Crystals of space group P4/mmm that contain oxygen: calculated formation energy, density and band gap

For 8 crystals of space group P4/mmm that contain oxygen, the formation energy, density and band gap were calculated with r2SCAN, using VASP 6.6.1. The results are given in the following table.

```
crystal     formation energy (eV/atom)  density (g/cm³)  band gap (eV)
Sr3ZrHf2O9                      -3.677            6.765           4.05
ScTaPb2O6                       -2.582            9.065           2.45
Ba3ZrTi2O9                      -3.503            6.085           2.18
CsScNb2O7                       -2.872            4.779           1.47
ZrTaPb2O6                       -2.476            9.342           0.00
LiNb4O5F                        -2.471            5.618           0.00
CaCrO2                          -2.492            4.255           0.00
TaPb2SbO6                       -1.768            9.446           0.00
```

A tendency was apparent for the band gap to be smaller in crystals whose formation energy was higher. This did not hold for ScTaPb2O6 and Ba3ZrTi2O9. The formation energy of ScTaPb2O6, -2.582 eV/atom, exceeded that of Ba3ZrTi2O9, -3.503 eV/atom, but the band gap of ScTaPb2O6 was larger, at 2.45 eV against 2.18 eV.